**Crystals of space group R3m that contain phosphorus: calculated maximum zone-centre phonon frequency without LO shift and elastic constant C11**

I ran GFN1-xTB calculations in tblite for 9 crystals of space group R3m that contain phosphorus and collected their maximum zone-centre phonon frequency without LO shift and elastic constant C11 in the table below.

```
crystal      max. phonon at Γ, no LO shift (cm⁻¹)  C11 (GPa)
Al8As5P3                                      433     118.10
Al7As5P2                                      429     116.62
Al6GaP7                                       421     126.04
Al2Ga3As2P3                                   418     117.20
Al2GaIn4P7                                    392     109.65
Ga2In3P5                                      368     112.17
In7As5P2                                      340      82.17
Ga7As5P2                                      328     107.92
Ga2AsP                                        303     113.79
```

I find the highest elastic constant C11 for Al6GaP7, 126.04 GPa, and the lowest elastic constant C11 for In7As5P2, 82.17 GPa. Crystals with a higher maximum zone-centre phonon frequency without LO shift tend to have a higher elastic constant C11 as well, though not in every case. I find that Al2GaIn4P7 and Ga2AsP break the tendency. Al2GaIn4P7 has the higher maximum zone-centre phonon frequency without LO shift (392 cm⁻¹ to 303 cm⁻¹), while its elastic constant C11, 109.65 GPa, is lower than that of Ga2AsP, 113.79 GPa. The series Al7As5P2 116.62 GPa, Ga7As5P2 107.92 GPa, In7As5P2 82.17 GPa changes one element down a group of the periodic table, and each step lowers the elastic constant C11. I split the table into the 3 crystals that contain indium and the remainder. The mean elastic constant C11 is 101.33 GPa in the first group and 116.61 GPa in the second.